Crystals that contain tellurium and their transverse speed of sound and volume per atom

This table covers 9 crystals that contain tellurium. It shows the transverse speed of sound and volume per atom of each. The values were computed with PET-MAD-S 1.6, using UPET.

```
crystal        structure  transverse speed of sound (km/s)  volume per atom (Å³)
ZnSnTe2           P4/mmm                             2.046                27.904
Mg3CdTe2SeS         Pmm2                             2.037                29.242
K2YTe2F             Cmmm                             1.946                31.233
ZnCd2Te3           I-4m2                             1.696                32.844
K2BiSbTe4           C2/m                             1.625                36.682
InCuTe2             C2/m                             1.599                24.789
Cu2HgSiTe3Se          Cc                             1.562                26.996
NaLiGa2Te4           I-4                             1.534                32.249
GeSnBi2Sb2Te8       C2/m                             1.420                31.645
```

The transverse speed of sound ranges from 1.420 km/s to 2.046 km/s. The low end is GeSnBi2Sb2Te8. The high end is ZnSnTe2. The volume per atom and the transverse speed of sound seem unrelated in this set. K2YTe2F and GeSnBi2Sb2Te8 have nearly the same volume per atom, 31.233 Å³ and 31.645 Å³. Their transverse speed of sound differs clearly, 1.946 km/s against 1.420 km/s.